**Results for zirconium vacancies: outward shift of the neighbours, maximum shift of a host atom and defect formation energy**

For 10 zirconium vacancies, outward shift of the neighbours, maximum shift of a host atom and defect formation energy were calculated with MACE-MPA-0 using MACE. The results are given below.

| crystal | crystal structure | defect | mean outward shift of neighbours (Å) | max. shift of a host atom (Å) | defect formation energy (eV) |
|---|---|---|---|---|---|
| ZrNi3 | P6_3/mmc | Zr vacancy, cell of 23 atoms | -0.1 | 0.073 | 2.6 |
| ZrSe2 | P2_1/c | Zr vacancy, cell of 23 atoms | 0.1 | 0.805 | 5.0 |
| ZrHfN2 | P-6m2 | Zr vacancy, cell of 35 atoms | 0.1 | 0.092 | 3.4 |
| ZrHf3N4 | Cmmm | Zr vacancy, cell of 31 atoms | 0.0 | 0.072 | 2.1 |
| ZrHf | WC type | Zr vacancy, cell of 35 atoms | 0.0 | 0.040 | 2.5 |
| ZrHfMo4 | F-43m | Zr vacancy, cell of 23 atoms | 0.0 | 0.044 | 4.8 |
| Ba3Zr2O7 | I4/mmm | Zr vacancy, cell of 23 atoms | 0.1 | 0.239 | 15.6 |
| Zr2Hf3CN4 | Cm | Zr vacancy (next to 6 N), cell of 29 atoms | 0.1 | 0.090 | 2.7 |
| Ce2ZrS6 | P-3m1 | Zr vacancy, cell of 35 atoms | 0.2 | 0.906 | 5.9 |
| Zr2SiGeO8 | P-4m2 | Zr vacancy, cell of 23 atoms | 0.0 | 0.117 | 16.6 |

The maximum shift of a host atom ranges from 0.040 Å for the Zr vacancy in ZrHf to 0.906 Å for the Zr vacancy in Ce2ZrS6. Where the defect formation energy is higher, the maximum shift of a host atom is usually larger too. The tendency does not hold for the Zr vacancy in ZrHfMo4 compared with the Zr vacancy in ZrNi3. With defect formation energy values of 4.8 eV and 2.6 eV, their maximum shifts of a host atom are 0.044 Å and 0.073 Å, so the maximum shift of a host atom of the Zr vacancy in ZrHfMo4 is smaller. Of the crystals listed, 5 contain hafnium. Their mean maximum shift of a host atom is 0.068 Å, against 0.428 Å for the others.

The defects are neutral, and their energies refer to atoms exchanged with the pure elements.